## Table of electron affinity, minimum direct gap and ionisation energy for films with (001) faces

Calculated values of electron affinity, minimum direct gap and ionisation energy for 8 films with (001) faces follow. All runs used PBE+D3(BJ) in Quantum ESPRESSO. The structures were relaxed beforehand with PBEsol.

| crystal | crystal structure | film | electron affinity (eV) | minimum direct gap (eV) | ionisation energy (eV) |
|---|---|---|---|---|---|
| LiBr(001) | – | 14 Å, Li at the surface | 1.580 | 5.015 | 6.6 |
| SiGeO4(001) | P-42_1m | 16.7 Å | 5.214 | 1.099 | 6.3 |
| RbSO2F(001) | P2_1/m | 20.4 Å | 2.213 | 4.101 | 6.3 |
| Na2Li3Br5(001) | – | 14 Å, Na at the surface | 1.391 | 4.718 | 6.1 |
| RbCl(001) | rock salt | 6.5 Å | 1.227 | 4.789 | 6.0 |
| Li3Ag2Br5(001) | – | 14 Å, Ag at the surface | 3.733 | 2.985 | 4.8 |
| Li3Cu2Br5(001) | – | 14 Å, Cu at the surface | 3.957 | 1.729 | 4.8 |
| Zn3SbP5(001) | – | 14 Å, Sb at the surface | 3.095 | 1.777 | 4.4 |

The largest electron affinity belongs to SiGeO4(001), the smallest to RbCl(001). Where the minimum direct gap is larger, the electron affinity is mostly smaller. LiBr(001) runs against this: its minimum direct gap is larger than that of Na2Li3Br5(001) (5.015 eV against 4.718 eV), but its electron affinity is larger (1.580 eV against 1.391 eV).